Below are 9 crystals that contain antimony. Their Poisson's ratio and maximum zone-centre phonon frequency without LO shift come from PBEsol calculations run in Quantum ESPRESSO. The mean atomic mass is not a calculated result. It follows directly from the formula.

```
crystal                Poisson's ratio  max. phonon at Γ, no LO shift (cm⁻¹)  mean atomic mass (u)
NaLi2LaSb2 (P-3m1)               0.184                                 355.4                 69.88
Ca2AgSb (Heusler)                0.248                                 174.8                 77.45
Al4SbAs3 (Cm)                    0.269                                 360.4                 56.81
Al2SbP (P-4m2)                   0.274                                 384.9                 51.67
MgNiSb (half-Heusler)            0.275                                 258.4                 68.25
LiLaCdSb2 (Pmmm)                 0.283                                 350.6                100.36
GaIn2Sb3 (I-4m2)                 0.287                                 201.1                110.77
NbFeSb (half-Heusler)            0.295                                 271.2                 90.17
SrCd2Sb2 (P-3m1)                 0.316                                 140.1                111.19
```

The mean atomic mass and the Poisson's ratio tend to go together. A higher mean atomic mass usually comes with a higher Poisson's ratio. Compare NaLi2LaSb2 and Al2SbP: the mean atomic mass is 69.88 u for NaLi2LaSb2 and 51.67 u for Al2SbP, while the Poisson's ratio is 0.184 and 0.274. So here the higher mean atomic mass goes with the lower Poisson's ratio. Of the crystals in the table, SrCd2Sb2 has the highest Poisson's ratio, 0.316, and NaLi2LaSb2 the lowest, 0.184.